### Computed elastic constant C33 and elastic constant C44 for crystals that contain iron

Here are the calculated elastic constant C33 and elastic constant C44 of 15 crystals that contain iron. Method: MACE-MPA-0, run in MACE 0.3.16.

\begin{tabular}{lrrr}
\hline
crystal & structure & C33 (GPa) & C44 (GPa) \\
\hline
GaFeSb2O6 & R3 & 104.2 & 1.8 \\
NaLiFe2Sb2 & P4mm & 49.3 & 8.1 \\
Mn2FeSnO6 & R3 & 228.8 & 12.6 \\
Fe3Mo3Sn2 & P-6m2 & 213.3 & 30.4 \\
Mn6Fe3Si2Ge & P-3m1 & 286.9 & 62.2 \\
Ba2TaFeO6 & P4/mmm & 186.1 & 84.4 \\
AlFeMo & I4mm & 261.8 & 101.8 \\
FeNi4Cu2Pt & P4mm & 256.4 & 108.3 \\
Fe2PtRu & P4/mmm & 254.0 & 113.3 \\
Fe2Co2NiPd & P4/mmm & 202.1 & 116.9 \\
Fe4Co3Pt & P4/mmm & 245.1 & 123.9 \\
FeCoNi6 & P4/mmm & 314.6 & 138.7 \\
FeCo4Ni3 & P-4m2 & 295.7 & 142.0 \\
CrFeP2 & P-3m1 & 342.9 & 192.4 \\
FeCoIr6 & P4/mmm & 530.1 & 232.3 \\
\hline
\end{tabular}

Where the elastic constant C33 is higher, the elastic constant C44 is usually higher too. Mn6Fe3Si2Ge and Fe2Co2NiPd break the trend. With 286.9 GPa, the elastic constant C33 of Mn6Fe3Si2Ge is higher than the 202.1 GPa of Fe2Co2NiPd. The elastic constant C44 of Mn6Fe3Si2Ge is lower, though: 62.2 GPa against 116.9 GPa. Mn2FeSnO6 and Ba2TaFeO6 break the trend too. The elastic constant C33 is 228.8 GPa for Mn2FeSnO6 and 186.1 GPa for Ba2TaFeO6, so it is higher for Mn2FeSnO6. The elastic constant C44 is 12.6 GPa for Mn2FeSnO6 and 84.4 GPa for Ba2TaFeO6, so Mn2FeSnO6's elastic constant C44 is lower. Of all crystals here, FeCoIr6 has the highest elastic constant C33 (530.1 GPa) and NaLiFe2Sb2 the lowest elastic constant C33 (49.3 GPa).